Computed elastic constant C11 and mean nearest-neighbour distance across crystals that contain aluminium

The table covers 14 crystals that contain aluminium. Each row gives elastic constant C11 and mean nearest-neighbour distance as calculated with PET-OMat-S+D3(BJ), using UPET 0.3.1.

```json
[
  {"crystal": "Al4TeSeS2 (P3m1)", "C11 (GPa)": 88, "mean nearest-neighbour distance (Å)": 2.44},
  {"crystal": "AlInAsP (P3m1)", "C11 (GPa)": 111, "mean nearest-neighbour distance (Å)": 2.47},
  {"crystal": "AlGa2In3Sb6 (P3m1)", "C11 (GPa)": 72, "mean nearest-neighbour distance (Å)": 2.72},
  {"crystal": "Al5As2P3 (R3m)", "C11 (GPa)": 149, "mean nearest-neighbour distance (Å)": 2.38},
  {"crystal": "Al4GaP5 (R3m)", "C11 (GPa)": 160, "mean nearest-neighbour distance (Å)": 2.36},
  {"crystal": "AlInTe2 (P-6m2)", "C11 (GPa)": 60, "mean nearest-neighbour distance (Å)": 2.72},
  {"crystal": "GaAlN2 (P3m1)", "C11 (GPa)": 367, "mean nearest-neighbour distance (Å)": 1.91},
  {"crystal": "Al2TeSe (P-6m2)", "C11 (GPa)": 81, "mean nearest-neighbour distance (Å)": 2.55},
  {"crystal": "YAlGa2N4 (I-4)", "C11 (GPa)": 228, "mean nearest-neighbour distance (Å)": 1.97},
  {"crystal": "Al2GaSb2P (P3m1)", "C11 (GPa)": 107, "mean nearest-neighbour distance (Å)": 2.51},
  {"crystal": "ScAlIn2N4 (R3m)", "C11 (GPa)": 364, "mean nearest-neighbour distance (Å)": 2.21},
  {"crystal": "AlIn4As5 (I-4m2)", "C11 (GPa)": 99, "mean nearest-neighbour distance (Å)": 2.59},
  {"crystal": "AlGa2SbAs2 (I-4m2)", "C11 (GPa)": 115, "mean nearest-neighbour distance (Å)": 2.50},
  {"crystal": "Al3Ga5S8 (P3m1)", "C11 (GPa)": 108, "mean nearest-neighbour distance (Å)": 2.33}
]
```

I see a tendency for the elastic constant C11 to be lower in crystals whose mean nearest-neighbour distance is larger. Compare Al5As2P3 with Al3Ga5S8. The mean nearest-neighbour distance is 2.38 Å for Al5As2P3 and 2.33 Å for Al3Ga5S8. The elastic constant C11 is 149 GPa and 108 GPa. So Al5As2P3 has the larger mean nearest-neighbour distance and yet the higher elastic constant C11.